For 14 crystals of space group R-3c that contain oxygen, the band gaps were calculated with PBE using FLEUR, and the results are gathered in the following table. Before these calculations were carried out, the crystal structures had been relaxed with a different method, PBEsol. The mean atomic mass requires no calculation, since it is fixed by the chemical formula alone.

| crystal | band gap (eV) | mean atomic mass (u) |
|---|---|---|
| YAlO3 | 5.12 | 33 |
| LaAlO3 | 4.04 | 43 |
| ScAlO3 | 3.98 | 24 |
| LaGaO3 | 3.76 | 51 |
| ScGaO3 | 3.25 | 33 |
| Ga2O3 | 2.75 | 37 |
| Sr4PtO6 | 2.29 | 58 |
| ScInO3 | 2.00 | 42 |
| TaAgO3 | 1.85 | 67 |
| Fe2O3 | 0.00 | 32 |
| LaFeO3 | 0.00 | 49 |
| NaMoO3 | 0.00 | 33 |
| InFeO3 | 0.00 | 44 |
| DyAlO3 | 0.00 | 47 |

No clear relation between the mean atomic mass and the band gap emerges from these results. Each step down the group in the series ScAlO3 3.98 eV, ScGaO3 3.25 eV, ScInO3 2.00 eV brings a decrease in the band gap. Averaging the band gap separately gives 0.00 eV for the 3 crystals that contain iron and 2.64 eV for the rest of the table.